Calculated quantities: defect formation energy and outward shift of the neighbours. Set: 19 point defects in crystals that contain silicon. Method: r2SCAN. Program: VASP.

```
crystal,crystal structure,defect,defect formation energy (eV),mean outward shift of neighbours (Å)
Si3As4,P-43m,"As-on-Si antisite, cell of 28 atoms",0.817,0.14
SiGe,P-6m2,"Ge-on-Si antisite, cell of 36 atoms",-0.045,0.04
PdRuSi4,R-3m,"Ru vacancy, cell of 23 atoms",1.755,-0.18
ZrPtSi2,Pmc2_1,"Pt-on-Zr antisite, cell of 32 atoms",-0.222,-0.07
SiGe3,C2/m,"Ge vacancy (next to 3 Ge and 1 Si), cell of 31 atoms",3.274,-0.26
Ta2NbSi6,C222,"Nb vacancy, cell of 35 atoms",4.040,-0.09
ZrHfTi2Si8,Pm,"Si vacancy (site 8 of 8), cell of 23 atoms",1.460,0.01
CaLi2SiO4,I-42m,"Ca-on-Li antisite, cell of 32 atoms",3.608,0.25
W3MoSi8,Cmmm,"W vacancy (site 1 of 2), cell of 23 atoms",3.879,-0.04
NaAlSi,P4/nmm,"Al-on-Na antisite, cell of 24 atoms",1.795,-0.04
SiGeO4,I-4,"Ge vacancy, cell of 29 atoms",9.784,-0.32
Si2GeSnO8,Cmm2,"Si vacancy (site 2 of 2), cell of 23 atoms",14.594,0.13
Pd6Si2Ge,P-62m,"Si vacancy, cell of 26 atoms",1.609,0.04
Zr2TiPtSi4,Pm,"Si vacancy (next to 2 Pt, 2 Si, 2 Ti and 3 Zr), cell of 31 atoms",0.645,-0.06
Si7Ge,Cm,"Ge-on-Si antisite (site 7 of 7), cell of 32 atoms",-0.153,0.03
LaAlSi,I4_1md,"Si-on-Al antisite, cell of 30 atoms",0.347,-0.03
Si4GeC3,Pmm2,"Ge vacancy, cell of 31 atoms",-0.174,-0.22
Si4GeC,P3m1,"Si vacancy (site 3 of 4), cell of 23 atoms",2.542,0.27
Cr3Si,Pm-3n,"Cr-on-Si antisite, cell of 32 atoms",2.755,0.00
```

Defect formation energy ranges from -0.222 eV for the Pt-on-Zr antisite in ZrPtSi2 to 14.594 eV for the Si vacancy in Si2GeSnO8. No clear relation between outward shift of the neighbours and defect formation energy is seen in this table. Conditions: neutral defects. Reference for exchanged atoms: the pure elements.